# Values of elastic constant C44, shear modulus, density and maximum zone-centre phonon frequency without LO shift for crystals that contain copper

For each of 10 crystals that contain copper, the table gives the elastic constant C44, shear modulus, density and maximum zone-centre phonon frequency without LO shift as calculated with MACE-MPA-0 in MACE.

```
crystal    structure  C44 (GPa)  shear modulus (GPa)  density (g/cm³)  max. phonon at Γ, no LO shift (cm⁻¹)
InCuAg          I4mm         36                   16            9.099                                   152
CuAu5Sn6       P-3m1         18                   16           10.543                                   186
Cu6PtIr        P-6m2         40                   50           12.469                                   226
Ni3CuSn2       P-6m2         15                   26            9.181                                   230
Al2Cu3Ag3       R-3m         21                   24            7.937                                   234
AlNiCuRu        P4mm        121                   65            8.370                                   270
Ti7Al4Cu3       P4mm         93                   54            4.870                                   306
Al2CuRh3      P4/mmm        118                   96            8.811                                   337
LiIn4Cu         I422          8                   11            6.958                                   346
Sc2CuAgO4      P-6m2         12                   36            4.931                                   699
```

Of the crystals listed, Sc2CuAgO4 has the highest maximum zone-centre phonon frequency without LO shift (699 cm⁻¹) and InCuAg the lowest (152 cm⁻¹). A higher maximum zone-centre phonon frequency without LO shift mostly goes with a lower density in these crystals. A deviation: Cu6PtIr has maximum zone-centre phonon frequency without LO shift 226 cm⁻¹ and density 12.469 g/cm³, while InCuAg has maximum zone-centre phonon frequency without LO shift 152 cm⁻¹ and density 9.099 g/cm³. Although the maximum zone-centre phonon frequency without LO shift of Cu6PtIr is higher, its density is higher. Although Cu6PtIr and Ni3CuSn2 nearly agree in maximum zone-centre phonon frequency without LO shift, at 226 cm⁻¹ and 230 cm⁻¹, their values of density are distinct: 12.469 g/cm³ and 9.181 g/cm³.